Results for crystals that contain niobium: density, elastic constant C44 and elastic constant C12

For 15 crystals that contain niobium, the table gives the density, elastic constant C44 and elastic constant C12 as calculated with MACE-MPA-0 in MACE. Some of these crystals exist only on paper, and calculations of this kind do not reveal which of them can be made.

```
crystal	density (g/cm³)	C44 (GPa)	C12 (GPa)
KNbO3 (cubic perovskite)	4.5	84	70
TaNbRu3W (P4mm)	13.4	51	82
Ba2NbAlO6 (P4/mmm)	6.1	107	93
Ba2LaNbCu2O8 (P4/mmm)	6.4	42	97
ZrNbSiN (R3m)	6.3	66	110
NbVPC (R3m)	6.1	62	114
NbZn3 (Cu3Au type)	7.8	117	130
Nb7W (Im-3m)	9.7	7	137
NbAs (I4_1md)	8.0	94	145
NbPtSi (half-Heusler)	9.8	17	170
HfNb5N6 (P-6m2)	9.2	181	192
Zr2TiNb2N5 (R-3m)	7.2	157	193
NbO2 (rutile)	5.7	70	209
TaNb2WC4 (P4/mmm)	11.2	142	210
NbVMo2 (P4/mmm)	8.8	33	261
```

The table shows no clear relation between elastic constant C44 and elastic constant C12. Averaged over the 3 crystals that contain nitrogen, the elastic constant C44 is 135 GPa. Over the remaining crystals it is 69 GPa.